The table lists the minimum direct gap, effective hole mass, volume per atom and effective electron mass of 8 crystals of two elements, calculated with MS2 in GPAW 26.7.0.

```
crystal,structure,minimum direct gap (eV),hole mass (mₑ),volume per atom (Å³),electron mass (mₑ)
GeC,P6_3mc,3.512,0.39,12.01,0.38
GaP,zinc blende,2.267,0.23,20.72,0.33
BAs,zinc blende,3.917,0.26,13.61,0.30
SiC,zinc blende,4.878,0.49,10.39,0.29
TlCl,CsCl type,2.089,0.39,27.43,0.23
GaN,zinc blende,1.597,0.31,11.85,0.13
SnC,P6_3mc,0.848,0.21,15.96,0.08
GaAs,zinc blende,0.849,0.11,22.99,0.05
```

Crystals with a larger effective electron mass tend to have a larger minimum direct gap. The tendency does not hold for GeC and SiC. The effective electron mass of GeC is larger, 0.38 mₑ against 0.29 mₑ, but its minimum direct gap, 3.512 eV, is smaller than that of SiC, 4.878 eV. The minimum direct gap ranges from 0.848 eV for SnC to 4.878 eV for SiC.